## Formation energies for a set of crystals that contain tin

Listed here are 15 crystals that contain tin together with their formation energies. The calculations used r2SCAN as implemented in VASP 6.6.1. Mean atomic masses come straight from the formulas, not from the calculations.

\begin{tabular}{lrr}
\hline
crystal & formation energy (eV/atom) & mean atomic mass (u) \\
\hline
Si3Ge3SnC (Amm2) & 0.210 & 54 \\
Si6SnC3 (Cm) & 0.497 & 32 \\
NiCuAg4Sn2 (Pm) & 0.081 & 99 \\
AgAu2Sn3 (P-6m2) & -0.069 & 143 \\
SnO2 (P3\_221) & -1.474 & 50 \\
ZnSn3 (P6\_3/mmc) & 0.284 & 105 \\
Sn2Pb3S5 (C2/m) & -0.560 & 102 \\
SnS2 (I-42d) & -0.430 & 61 \\
Ta2Ge2SnC (I-4m2) & 0.238 & 106 \\
Si5Ge6Sn3 (R3m) & 0.096 & 67 \\
Ti2SnO6 (C222) & -2.611 & 34 \\
Y2MgAg2Sn (P3m1) & -0.401 & 89 \\
Cs2Sn2Br3Cl3 (Pmm2) & -1.542 & 85 \\
Sn3P4 (P-43m) & 0.040 & 69 \\
Si7Sn (R-3m) & 0.092 & 39 \\
\hline
\end{tabular}

At the top of the range in formation energy stands Si6SnC3 with 0.497 eV/atom. At the bottom stands Ti2SnO6 with -2.611 eV/atom. In this table, mean atomic mass and formation energy show no clear relation.